### Calculated density, volume per atom and formation energy of crystals of space group I4/mcm

Listed are 13 crystals of space group I4/mcm with their density, volume per atom and formation energy, as calculated with SevenNet-0 in SevenNet. The mean atomic mass is not a calculated result but follows from the chemical formula.

| crystal | density (g/cm³) | volume per atom (Å³) | formation energy (eV/atom) | mean atomic mass (u) |
|---|---|---|---|---|
| CuIr2 | 17.49 | 14.17 | 0.3337 | 149.33 |
| AgAu2 | 14.60 | 19.02 | 0.1311 | 167.27 |
| Tl2Au | 12.50 | 26.83 | -0.0411 | 201.91 |
| Pd3Ge | 10.56 | 15.40 | -0.4303 | 97.97 |
| CoMo2 | 9.77 | 14.21 | -0.0339 | 83.61 |
| AlBiO3 | 8.60 | 10.97 | -2.0912 | 56.79 |
| Zr2Fe | 7.01 | 18.81 | -0.1533 | 79.43 |
| GaInO3 | 6.78 | 11.39 | -1.4857 | 46.51 |
| MgHfO3 | 6.66 | 12.50 | -2.8907 | 50.16 |
| Na2Au | 5.18 | 25.94 | -0.2899 | 80.98 |
| MgZrO3 | 4.20 | 12.93 | -2.7111 | 32.71 |
| MgTiO3 | 3.73 | 10.71 | -2.7397 | 24.03 |
| CaB2C2 | 2.66 | 10.70 | -0.4268 | 17.14 |

Of the crystals listed, Tl2Au has the largest volume per atom (26.83 Å³) and CaB2C2 the smallest volume per atom (10.70 Å³). Crystals with a larger volume per atom generally have a higher mean atomic mass. Zr2Fe departs from this: its volume per atom is larger than that of CuIr2 (18.81 Å³ against 14.17 Å³), yet its mean atomic mass is lower (79.43 u against 149.33 u). The 3 crystals that contain gold have a mean volume per atom of 23.93 Å³, the others one of 13.18 Å³. The volume per atom of AgAu2 (19.02 Å³) is close to that of Zr2Fe (18.81 Å³), while the mean atomic mass is 167.27 u and 79.43 u respectively. Down the group the volume per atom neither rises nor falls steadily: MgTiO3 10.71 Å³, MgZrO3 12.93 Å³, MgHfO3 12.50 Å³.